Calculated band gap and maximum zone-centre phonon frequency without LO shift for crystals of four elements

Here we collect 6 crystals of four elements. For each, the band gap and maximum zone-centre phonon frequency without LO shift were calculated with PBE, using VASP.

\begin{tabular}{lrrr}
\hline
crystal & structure & band gap (eV) & max. phonon at Γ, no LO shift (cm⁻¹) \\
\hline
V2MnCoAs2 & R3m & 0.2 & 332.3 \\
Cd5Te2Se2S & R3m & 0.0 & 257.2 \\
GaTlSeS & P4/mmm & 0.0 & 179.4 \\
HfSi2GeO8 & I-4m2 & 1.3 & 1030.4 \\
CaHfMoO6 & F-43m & 1.4 & 921.0 \\
AlNiAgRu & F-43m & 0.0 & 257.3 \\
\hline
\end{tabular}

Crystals with a larger band gap mostly have a higher maximum zone-centre phonon frequency without LO shift as well, although this is a tendency rather than a strict rule. An exception appears with CaHfMoO6 and HfSi2GeO8. The maximum zone-centre phonon frequency without LO shift of CaHfMoO6 is lower (921.0 cm⁻¹, against 1030.4 cm⁻¹ for HfSi2GeO8), even though CaHfMoO6 has the larger band gap (1.4 eV, against 1.3 eV).